Each of the 9 point defects in crystals that contain gallium in the table was calculated with r2SCAN in the unnamed plane-wave code, and the columns give the resulting change in volume per atom and distance to the site's neighbours.

```
crystal	crystal structure	defect	change in volume (%)	mean distance to neighbours (Å)
GaAlN2	P3m1	16.7% Zn	0.939	1.99
Ga4CdSb4Se	R3m	S-doped, cell of 30 atoms	-0.725	2.52
Al4Ga3P7	R3m	3.57% Sn	1.327	2.56
Ga3In2Sb5	C2	Si-doped, cell of 30 atoms	0.947	2.64
GaInSe3	R3c	12.5% Ge	0.582	2.70
GaCuTeSe	I2_12_12_1	Br-doped, cell of 32 atoms	2.159	2.72
GaN	wurtzite	25% Cl	26.958	2.93
Y2Ga8Cu	P4/mmm	Al-doped, cell of 33 atoms	0.015	3.01
GaIn	CsCl type	Al-doped, cell of 32 atoms	-0.276	3.06
```

Of all entries, GaN with 25% Cl has the largest change in volume per atom, 26.958 %, and S-doped Ga4CdSb4Se the smallest, -0.725 %. In this table, change in volume per atom and distance to the site's neighbours show no clear relation. With 0.939 % and 0.947 %, the change in volume per atom of GaAlN2 with 16.7% Zn and Si-doped Ga3In2Sb5 is almost equal. Their distance to the site's neighbours differs clearly, 1.99 Å for GaAlN2 with 16.7% Zn and 2.64 Å for Si-doped Ga3In2Sb5.